# Data set of crystals of space group P-3m1 that contain oxygen with band gap and volume per atom

This table lists 7 crystals of space group P-3m1 that contain oxygen with their band gap and volume per atom. All values were calculated with HISS in the unnamed code.

| crystal | band gap (eV) | volume per atom (Å³) |
|---|---|---|
| Ti3NO2 | 0.0 | 9.451 |
| Ti3PO2 | 0.0 | 11.164 |
| Ti3AsO2 | 0.0 | 11.624 |
| Ti3SbO2 | 0.0 | 12.521 |
| Y2O3 | 6.6 | 13.371 |
| Gd2O3 | 6.1 | 14.136 |
| La2O3 | 5.9 | 16.282 |

On the whole, band gap follows volume per atom: where the volume per atom is larger, the band gap tends to be larger. For La2O3 and Y2O3 the tendency is reversed: volume per atom 16.282 Å³ against 13.371 Å³, band gap 5.9 eV against 6.6 eV, so La2O3 has the larger volume per atom but the smaller band gap. The volume per atom increases steadily down the group: Ti3NO2 9.451 Å³, Ti3PO2 11.164 Å³, Ti3AsO2 11.624 Å³, Ti3SbO2 12.521 Å³.